### Overview of the calculated maximum zone-centre phonon frequency without LO shift and density of crystals that contain tin

The maximum zone-centre phonon frequency without LO shift and density reported here for 8 crystals that contain tin are calculated values. They were obtained with SIESTA, using vdW-DF-C09.

```
crystal               max. phonon at Γ, no LO shift (cm⁻¹)  density (g/cm³)
Li2Sn (antifluorite)                                   305              3.1
Mg2Sn (antifluorite)                                   250              3.6
SiSn (Pmma)                                            410              4.5
MoSnS4 (P-6m2)                                         421              4.9
Cu2ZnSnSe4 (I-42m)                                     225              5.5
HgSnS2 (P4/mmm)                                        211              7.2
In2NiPdSn4 (P-3m1)                                     199              7.8
SnBi (rock salt)                                        77              8.7
```

The maximum zone-centre phonon frequencies without LO shift and densities in the table are broadly anticorrelated: crystals with a higher maximum zone-centre phonon frequency without LO shift mostly show a lower density. Counter to this tendency, the density of MoSnS4 (4.9 g/cm³) is higher than that of Li2Sn (3.1 g/cm³), even though the maximum zone-centre phonon frequency without LO shift of MoSnS4 is higher (421 cm⁻¹ vs 305 cm⁻¹). The maximum zone-centre phonon frequency without LO shift is highest for MoSnS4 (421 cm⁻¹) and lowest for SnBi (77 cm⁻¹).